Effective electron masses of crystals of four elements

I ran WC calculations in FLEUR for 9 crystals of four elements and collected their effective electron masses in the table below. The crystal structures were relaxed beforehand with PBE. I derived the mean atomic mass from each formula. It is not an output of the calculations.

| crystal | structure | mean atomic mass (u) | electron mass (mₑ) |
|---|---|---|---|
| Sc2AlGaO6 | R3 | 28 | 0.59 |
| ZnPbTeSe | R3m | 120 | 0.45 |
| MgGa4CdO8 | F-43m | 39 | 0.22 |
| ScAlIn2N4 | P2/m | 45 | 0.14 |
| AlGaCu2O4 | P-3m1 | 36 | 0.52 |
| ScGaIn2O6 | R3 | 44 | 0.26 |
| Mg2TiSiO6 | R3 | 22 | 2.07 |
| AlGaIn2O6 | P-6m2 | 42 | 0.22 |
| Li2TaNbO6 | R-3 | 38 | 0.62 |

No crystal in the table exceeds Mg2TiSiO6 in effective electron mass (2.07 mₑ), and none falls below ScAlIn2N4 (0.14 mₑ). Mean atomic mass and effective electron mass broadly move in opposite directions. Most crystals with a higher mean atomic mass have a smaller effective electron mass. Not every crystal fits. Compared with MgGa4CdO8, ZnPbTeSe has a higher mean atomic mass (120 u versus 39 u) but a larger effective electron mass (0.45 mₑ versus 0.22 mₑ). The 3 crystals that contain indium have a mean effective electron mass of 0.21 mₑ. For the others the mean is 0.74 mₑ.